For 11 crystals of two elements I calculated the net spin moments per atom with r2SCAN+D3(BJ), using GPAW, and the following table sets out the results. The mean atomic mass is taken from the formula, so it is not a calculated result like the rest of the table.

\begin{tabular}{lrr}
\hline
crystal & net moment per atom (μB) & mean atomic mass (u) \\
\hline
TiTe2 (Pa-3) & 0.663 & 101 \\
VF4 (P2\_1/c) & 0.200 & 25 \\
CrI2 (P2\_1) & 0.000 & 102 \\
MoO2 (fluorite) & 0.667 & 43 \\
VTe2 (CdI2 type) & 0.428 & 102 \\
MoO2 (rutile) & 0.667 & 43 \\
TiCl3 (R-3) & 0.250 & 39 \\
CoO2 (CdI2 type) & 0.333 & 30 \\
CuCl2 (CdI2 type) & 0.333 & 45 \\
MoO2 (I4\_1/amd) & 0.665 & 43 \\
CuCl2 (C2/m) & 0.333 & 45 \\
\hline
\end{tabular}

I would single out TiTe2 and MoO2 (rutile): close in net spin moment per atom (0.663 μB, 0.667 μB), clearly apart in mean atomic mass (101 u, 43 u). A plot of mean atomic mass against net spin moment per atom for these crystals would show no clear trend. The 3 crystals that contain molybdenum have a mean net spin moment per atom of 0.666 μB, the others one of 0.318 μB.